This page collects calculated minimum optical phonon frequency, shear modulus and elastic constant C44 for 15 crystals of four elements. The calculations used PET-OMAD-S as implemented in UPET.

```
crystal	min. optical phonon at Γ (cm⁻¹)	shear modulus (GPa)	C44 (GPa)
Li2TaPO6 (P4/m)	-512.67	133	102.5
Sr2ScVO6 (P4/mmm)	-350.87	92	71.8
Ba2YNbO6 (Fm-3m)	-90.63	77	62.0
MgHg2SeS2 (P3m1)	20.44	14	11.5
NaTl2RhF6 (Fm-3m)	24.23	18	13.1
Zn3Cd2Te3Se2 (R3m)	25.84	19	17.1
Cd2SnPb2Se5 (R3m)	31.96	22	32.4
CaPb3Se2S2 (R-3m)	36.84	26	42.5
Lu4Ag2AuPt (R-3m)	42.72	35	31.3
AlIn2Sb2P (I-4m2)	48.90	25	32.3
Rb2NaRhF6 (Fm-3m)	62.42	23	18.5
LiZn2InSe4 (I-42m)	64.83	20	26.7
ZrTi2Ta2Si5 (R3m)	81.44	46	95.7
ZrVWC3 (P3m1)	119.30	171	205.5
LiAgPtSn (F-43m)	126.91	18	55.0
```

The elastic constant C44 mostly follows the shear modulus. A crystal whose shear modulus is higher usually also has a higher elastic constant C44. An exception appears with Rb2NaRhF6, whose shear modulus of 23 GPa exceeds that of LiAgPtSn (18 GPa). Its elastic constant C44, 18.5 GPa, is nevertheless lower than that of LiAgPtSn, 55.0 GPa. At the two ends of the elastic constant C44 range are ZrVWC3, with 205.5 GPa, and MgHg2SeS2, with 11.5 GPa.

Phonon frequencies below zero are imaginary frequencies written with a minus sign. Any such value means this form of the structure is unstable. Some of these crystals exist only on paper, and calculations of this kind cannot tell whether they can be made.